The table below lists the density of states near the Fermi level and defect formation energy of 13 point defects in crystals that contain ruthenium, all calculated with PBE in VASP.

```
crystal      crystal structure                                             defect  DOS within 0.4 eV of the Fermi level (states/eV per atom)  defect formation energy (eV)
Pt2Ru                     Immm                Pt-on-Ru antisite, cell of 27 atoms                                                        1.4                         0.033
NbRu3               Cu3Au type                Nb-on-Ru antisite, cell of 32 atoms                                                        1.1                         0.982
Ru                         hcp                   O interstitial, cell of 37 atoms                                                        0.9                         1.993
RuBiO3                     R3c                Ru-on-Bi antisite, cell of 30 atoms                                                        0.6                         1.883
GdPdRuSi2                I-4m2                       Si vacancy, cell of 24 atoms                                                        0.6                         3.035
TiIr2RuO8                 Cmm2         Ir vacancy (site 2 of 2), cell of 23 atoms                                                        0.6                         2.550
Sr2TiRuO6               P4/mmm         O vacancy (next to 2 Ru), cell of 29 atoms                                                        0.5                         4.032
LuRu2Si2                I4/mmm                Ru-on-Lu antisite, cell of 25 atoms                                                        0.5                         4.094
ZrRu                 CsCl type                Ru-on-Zr antisite, cell of 32 atoms                                                        0.5                         3.999
Al6CoNi3Ru2               Cmmm  Al-on-Ni antisite (8-fold site), cell of 36 atoms                                                        0.5                         1.426
Al2NiRu                 P4/mmm                Ru-on-Ni antisite, cell of 32 atoms                                                        0.4                         0.212
ZnRuB4                    Pmm2                       Ru vacancy, cell of 23 atoms                                                        0.4                         3.356
Ru2B3                 P6_3/mmc          B vacancy (3-fold site), cell of 39 atoms                                                        0.3                         1.139
```

Of the crystals listed, the Ru-on-Lu antisite in LuRu2Si2 has the highest defect formation energy, 4.094 eV, and the Pt-on-Ru antisite in Pt2Ru the lowest, 0.033 eV. For these crystals, the defect formation energy and the density of states near the Fermi level appear to be unrelated.

We treat the defects as neutral and give their energies for the exchange of atoms with the pure elements.